### Overview of Debye temperature and bulk modulus for crystals of space group Immm

For 12 crystals of space group Immm, the table lists Debye temperature and bulk modulus. These are calculated values, obtained with SevenNet-l3i5 in SevenNet. I worked out the mean atomic mass from each formula, so it isn't a product of the calculations.

| crystal | elastic Debye temperature (K) | bulk modulus (GPa) | mean atomic mass (u) |
|---|---|---|---|
| CuAg2PtSn2 | 132.7 | 76.5 | 119 |
| Zr2ZnNiGe2 | 329.7 | 126.4 | 75 |
| MoPb3O8 | 281.8 | 87.9 | 70 |
| La2ScS3 | 303.2 | 89.6 | 70 |
| Zr2HfN3 | 527.9 | 250.9 | 67 |
| Ta2NbV2C5 | 607.2 | 299.6 | 62 |
| Ca2Hf4ZnSnO12 | 466.6 | 168.8 | 59 |
| LaSc2S3 | 345.0 | 96.4 | 54 |
| Co2Ni3Si10 | 364.9 | 174.9 | 38 |
| Sc4InN5 | 690.3 | 191.8 | 36 |
| SiGe2SnO8 | 672.7 | 195.9 | 35 |
| Ti2SiGeO8 | 789.8 | 220.8 | 27 |

If you compare two crystals, the one with the higher Debye temperature usually has the higher bulk modulus as well. Take Sc4InN5 and Zr2HfN3, which do not fit: the Debye temperature of Sc4InN5 is higher (690.3 K, against 527.9 K for Zr2HfN3), whilst its bulk modulus is lower (191.8 GPa, against 250.9 GPa). Averaged over the 3 crystals that contain silicon, the Debye temperature is 609.1 K. For the others it is 409.4 K.